The table below lists the density of states near the Fermi level and lattice parameter a of 17 crystals of the Cu3Au type. I calculated all values with PBEsol in VASP.

| crystal | DOS within 0.2 eV of the Fermi level (states/eV per atom) | a (Å) |
|---|---|---|
| Au3Sn | 0.36 | 4.200 |
| GaAu3 | 0.37 | 4.060 |
| Mg3P | 0.38 | 4.209 |
| LiIn3 | 0.45 | 4.479 |
| CaHg3 | 0.47 | 4.581 |
| GdPt3 | 0.67 | 4.080 |
| Ir3W | 0.68 | 3.859 |
| Fe3Ge | 0.75 | 3.584 |
| Ir3Mo | 0.78 | 3.850 |
| Co3Mo | 0.86 | 3.540 |
| Ta3Ag | 1.16 | 4.109 |
| Ta3Hg | 1.17 | 4.151 |
| Nb3Ag | 1.26 | 4.099 |
| La3In | 1.30 | 4.969 |
| Ti3Sn | 1.38 | 4.109 |
| V3Ag | 1.64 | 3.821 |
| Ti3Ag | 1.79 | 4.032 |

In this table, lattice parameter a and density of states near the Fermi level are not related in any clear way.